Calculated formation energy, band gap and mean nearest-neighbour distance of crystals of space group Cm

Below are 15 crystals of space group Cm. For each, formation energy, band gap and mean nearest-neighbour distance were calculated with r2SCAN, using the unnamed code.

| crystal | formation energy (eV/atom) | band gap (eV) | mean nearest-neighbour distance (Å) |
|---|---|---|---|
| Sc2Nb2AgAu | -0.12 | 0.0 | 2.9479 |
| In4SbAsP2 | -0.31 | 0.0 | 2.6043 |
| Ge5C7 | 0.79 | 0.0 | 1.7575 |
| Ta3W3C5 | -0.31 | 0.0 | 2.1608 |
| Zr4Si7Ge | -0.65 | 0.0 | 2.5808 |
| Ti4Mo4C5 | -0.56 | 0.0 | 2.0905 |
| Ti4TeSe2S5 | -1.36 | 0.0 | 2.4532 |
| Cd3HgTe2SeS | -0.54 | 0.5 | 2.6525 |
| AlGa3GeSb2Te | -0.24 | 0.6 | 2.5333 |
| MgZnCd4Te6 | -0.64 | 1.4 | 2.7675 |
| MgCdTe2 | -0.81 | 2.0 | 2.8072 |
| Zn5Se2S3 | -0.93 | 2.2 | 2.3558 |
| Cu2AgC3S3N3 | 0.13 | 2.4 | 1.4936 |
| NaYSeS | -2.08 | 2.5 | 2.8178 |
| La2SiGeO7 | -3.09 | 4.9 | 1.8095 |

Sc2Nb2AgAu has the largest mean nearest-neighbour distance in the table, 2.9479 Å. The smallest mean nearest-neighbour distance belongs to Cu2AgC3S3N3, with 1.4936 Å. The formation energy and the mean nearest-neighbour distance show no clear relation in this table.